## Calculated mean nearest-neighbour distance and density of crystals that contain tungsten

For this exercise we took 12 crystals that contain tungsten and calculated their mean nearest-neighbour distance and density with MACE-MPA-0, using MACE 0.3.16. The results are in the table. Note for beginners: the mean atomic mass was obtained from the chemical formula alone, not from the calculations.

| crystal | structure | mean atomic mass (u) | mean nearest-neighbour distance (Å) | density (g/cm³) |
|---|---|---|---|---|
| Ca2MgWO6 | P2_1/c | 38.4 | 2.049 | 5.28 |
| Ta2WGe6 | C222 | 109.1 | 2.683 | 11.40 |
| WGe2 | I4/mmm | 109.7 | 2.701 | 11.76 |
| WP | rock salt | 107.4 | 2.475 | 11.76 |
| CrWN2 | P-3m1 | 66.0 | 2.095 | 11.85 |
| WN2 | P6_3/mmc | 70.6 | 1.641 | 12.74 |
| NbW | P2_1/m | 138.4 | 2.784 | 13.49 |
| Co2W | P6_3/mmc | 100.6 | 2.454 | 13.90 |
| Hf3W2N5 | R-3m | 97.3 | 2.222 | 14.49 |
| Ti3Ir2W3 | Pmm2 | 134.9 | 2.532 | 14.60 |
| W2C | Pbcn | 126.6 | 2.119 | 16.54 |
| TaW | P4/nmm | 182.4 | 2.789 | 17.72 |

Of all the crystals, TaW had the largest mean nearest-neighbour distance (2.789 Å), while WN2 had the smallest (1.641 Å). The mean atomic mass and the mean nearest-neighbour distance tended to move together. Crystals whose mean atomic mass was higher mostly had a mean nearest-neighbour distance that was larger. The trend breaks for W2C and WP. Although the mean atomic mass of W2C is higher (126.6 u, compared with 107.4 u for WP), the mean nearest-neighbour distance of W2C is smaller (2.119 Å, compared with 2.475 Å).